The table below lists the c-axis lattice thermal conductivity at 300 K, volume per atom and density of 6 crystals of three elements. I calculated all values with PET-MAD-S 1.6+D3(BJ) in UPET 0.3.1.

```
crystal	c-axis lattice thermal conductivity at 300 K (W/(m K))	volume per atom (Å³)	density (g/cm³)
NaZnAs (P4/nmm)	1.99	19.4	4.665
KNbO3 (R3m)	8.92	12.9	4.623
BaMg2As2 (P-3m1)	5.68	26.6	4.199
AlInP2 (P3m1)	28.42	22.7	3.724
Rb2PdCl4 (P4/mmm)	0.97	31.3	3.180
Na4SeS (P4/mmm)	4.61	23.7	2.373
```

Crystals with a larger volume per atom mostly have a lower density. Compare NaZnAs with KNbO3. Although NaZnAs has the larger volume per atom, 19.4 Å³ against 12.9 Å³, its density of 4.665 g/cm³ is higher than that of KNbO3, 4.623 g/cm³. The volume per atom ranges from 12.9 Å³ for KNbO3 to 31.3 Å³ for Rb2PdCl4.